**Effective electron mass and band gap of crystals of three elements**

Below are effective electron mass and band gap of 6 crystals of three elements. We calculated them with VASP 6.6.1 at the PBEsol level. All calculations start from structures relaxed with PBE. Note on the mass column: these values come from the formulas, not from the calculations.

```
crystal	mean atomic mass (u)	electron mass (mₑ)	band gap (eV)
ZrSiO4 (P2)	30.6	0.62	4.88
MgHf2O5 (Cmcm)	57.7	0.47	4.70
ZrHfO4 (Pmmn)	55.6	0.91	4.13
Ca3Zr2O7 (I4/mmm)	34.6	0.53	3.01
MnGa2O4 (spinel)	36.9	0.25	0.79
InB2P3 (R3)	38.2	0.37	0.43
```

In this table, effective electron mass and band gap tend to rise together. The tendency does not hold for ZrHfO4 compared with ZrSiO4. ZrHfO4 has the larger effective electron mass, 0.91 mₑ against 0.62 mₑ. Its band gap of 4.13 eV is still smaller than the 4.88 eV of ZrSiO4. The largest effective electron mass in the table belongs to ZrHfO4, at 0.91 mₑ. The smallest belongs to MnGa2O4, at 0.25 mₑ.